# Table of longitudinal speed of sound and Debye temperature, crystals that contain nickel

The table lists the longitudinal speed of sound and Debye temperature of 16 crystals that contain nickel. All values were calculated with PET-OMat-S in UPET.

<table>
<tr><th>crystal</th><th>structure</th><th>longitudinal speed of sound (km/s)</th><th>elastic Debye temperature (K)</th></tr>
<tr><td>Ni2Pt6Si3Ge</td><td>Pm</td><td>3.97</td><td>209.99</td></tr>
<tr><td>Al2Ni3Pt3</td><td>Fmmm</td><td>4.92</td><td>360.97</td></tr>
<tr><td>Co2Ni5Pt</td><td>I4/mmm</td><td>5.41</td><td>438.38</td></tr>
<tr><td>Ti2Ta2NiRu5</td><td>P4mm</td><td>5.45</td><td>384.93</td></tr>
<tr><td>Fe2Ni3Pt3</td><td>P4mm</td><td>4.31</td><td>356.93</td></tr>
<tr><td>Co5Ni4</td><td>I4/mmm</td><td>5.86</td><td>490.95</td></tr>
<tr><td>Nb3Co2NiRu6</td><td>Pmm2</td><td>6.03</td><td>441.08</td></tr>
<tr><td>TiNi6Ir2Si3</td><td>Pm</td><td>5.46</td><td>377.97</td></tr>
<tr><td>ZrNbNi2</td><td>Pm</td><td>5.26</td><td>323.52</td></tr>
<tr><td>CoNi2Cu4Ir</td><td>Pm</td><td>4.91</td><td>369.74</td></tr>
<tr><td>Co2Ni2RuSi10</td><td>R3m</td><td>6.45</td><td>423.13</td></tr>
<tr><td>Co2NiMo</td><td>Pmm2</td><td>5.81</td><td>457.27</td></tr>
<tr><td>FeNi2Pd</td><td>Pmm2</td><td>5.08</td><td>418.72</td></tr>
<tr><td>VFeNi3Pt3</td><td>P-4m2</td><td>4.84</td><td>355.75</td></tr>
<tr><td>CoNi2IrSi8</td><td>C2/m</td><td>6.03</td><td>368.82</td></tr>
<tr><td>MnFeNi5Pd</td><td>Pmm2</td><td>5.58</td><td>450.49</td></tr>
</table>

- A higher Debye temperature usually goes with a higher longitudinal speed of sound in this table.
- Co2Ni5Pt goes against this. Its Debye temperature is higher than that of CoNi2IrSi8 (438.38 K against 368.82 K). Yet its longitudinal speed of sound is lower (5.41 km/s against 6.03 km/s).
- Of all entries, Co5Ni4 shows the highest Debye temperature, 490.95 K. At the other end is Ni2Pt6Si3Ge, with 209.99 K.